# Calculated density of states near the Fermi level, lattice parameter a and density of crystals with the half-Heusler structure

The table below gives the density of states near the Fermi level, lattice parameter a and density of 8 crystals with the half-Heusler structure. All values were calculated with PBEsol in Quantum ESPRESSO.

| crystal | DOS within 0.2 eV of the Fermi level (states/eV per atom) | a (Å) | density (g/cm³) |
|---|---|---|---|
| AlCuIr | 0.5 | 5.632 | 10.5 |
| MnNiSb | 0.2 | 5.820 | 7.9 |
| TiVSi | 1.1 | 5.931 | 4.0 |
| MnPdSb | 0.3 | 6.122 | 8.2 |
| MnPtSb | 0.3 | 6.140 | 10.7 |
| LiScSn | 0.2 | 6.239 | 4.7 |
| HfAgSn | 0.5 | 6.588 | 9.4 |
| ScInSn | 1.0 | 6.803 | 5.9 |

- Knowing the density of a crystal in this table tells little about its lattice parameter a.
- The series MnNiSb 5.820 Å, MnPdSb 6.122 Å, MnPtSb 6.140 Å replaces one element by the next heavier member of its group each time. The lattice parameter a grows with every replacement.
- The 3 crystals that contain tin have a mean lattice parameter a of 6.543 Å. For the others, the mean is 5.929 Å.